### Crystals of three elements: formation energies

The table lists the formation energies of 8 crystals of three elements, calculated with r2SCAN in VASP. The mean atomic mass is not a calculated result. It follows from the chemical formula.

```
crystal,structure,mean atomic mass (u),formation energy (eV/atom)
Ta2NbW5,I4/mmm,171.8,-0.09
Ni2AuSn,Heusler,108.3,-0.08
GeSn3Se4,P4/mmm,93.1,-0.32
Zr4Se7S,C2,79.1,-1.27
NiWS4,P2/c,61.8,-0.40
TiPdSi2,P2_1/m,52.6,-0.49
TiWO4,Cm,49.3,-2.58
Al2InP3,Imm2,43.6,-0.62
```

In general, the mean atomic mass increases with the formation energy, though not in every case. TiPdSi2 and Zr4Se7S go against this. TiPdSi2 has the higher formation energy (-0.49 eV/atom against -1.27 eV/atom), yet its mean atomic mass, 52.6 u, is lower than that of Zr4Se7S, 79.1 u. At -0.08 eV/atom, the formation energy of Ni2AuSn is the highest in the table. At -2.58 eV/atom, that of TiWO4 is the lowest.